The table below lists 10 crystals that contain tungsten together with their Fermi velocity and mean nearest-neighbour distance, all of which were calculated with LDA in VASP.

\begin{tabular}{lrrr}
\hline
crystal & structure & mean Fermi velocity (×10⁵ m/s) & mean nearest-neighbour distance (Å) \\
\hline
VWN2 & P3m1 & 2.02 & 1.88 \\
VWC2 & Pmm2 & 3.12 & 2.12 \\
TiTaW2 & Cmm2 & 3.85 & 2.70 \\
WBrO2 & P4/mmm & 5.95 & 2.06 \\
TiWN2 & R-3m & 6.32 & 2.10 \\
WMo & CsCl type & 6.56 & 2.71 \\
TaWCN & R3m & 6.69 & 2.13 \\
NbWMo2 & P2/m & 7.54 & 2.72 \\
IrW & P4/mmm & 8.11 & 2.74 \\
NbW & CsCl type & 8.84 & 2.77 \\
\hline
\end{tabular}

The mean nearest-neighbour distance ranges from 1.88 Å for VWN2 up to 2.77 Å for NbW, so these two crystals mark the smallest and the largest mean nearest-neighbour distance in the table. A general trend links the two properties, in that a higher Fermi velocity usually comes with a larger mean nearest-neighbour distance. WBrO2 and VWC2 run against this tendency. WBrO2 has the higher Fermi velocity (5.95 ×10⁵ m/s against 3.12 ×10⁵ m/s), while its mean nearest-neighbour distance of 2.06 Å is smaller than the 2.12 Å of VWC2.